# Distance to the site's neighbours and change in volume per atom of point defects in crystals that contain indium

Calculated distance to the site's neighbours and change in volume per atom for 8 point defects in crystals that contain indium (r2SCAN, VASP).

```
crystal,crystal structure,defect,mean distance to neighbours (Å),change in volume (%)
In2Pt,antifluorite,6.25% Sn,2.9836,1.530
Ti3In,P6_3/mmc,"Sn-doped, cell of 24 atoms",2.9375,-0.180
InAlSb2,P-4m2,"Sn-doped, cell of 32 atoms",2.7189,0.042
AlIn2P3,P3m1,"Mg-doped, cell of 24 atoms",2.4947,-0.603
In2B2AsP3,Pm,25% Cd,2.4794,-2.069
Ga4In2SbAs5,P3m1,6.67% Si,2.4137,-0.784
AlInO3,R3m,25% Ge,1.9614,-2.128
InCu7O4,C2/m,25% N,1.8189,-3.934
```

Most crystals with a larger change in volume per atom have a larger distance to the site's neighbours too, but the trend is not strict. Against the trend, Sn-doped InAlSb2 has a distance to the site's neighbours of 2.7189 Å, smaller than the 2.9375 Å of Sn-doped Ti3In, even though its change in volume per atom of 0.042 % is larger than the -0.180 % of Sn-doped Ti3In.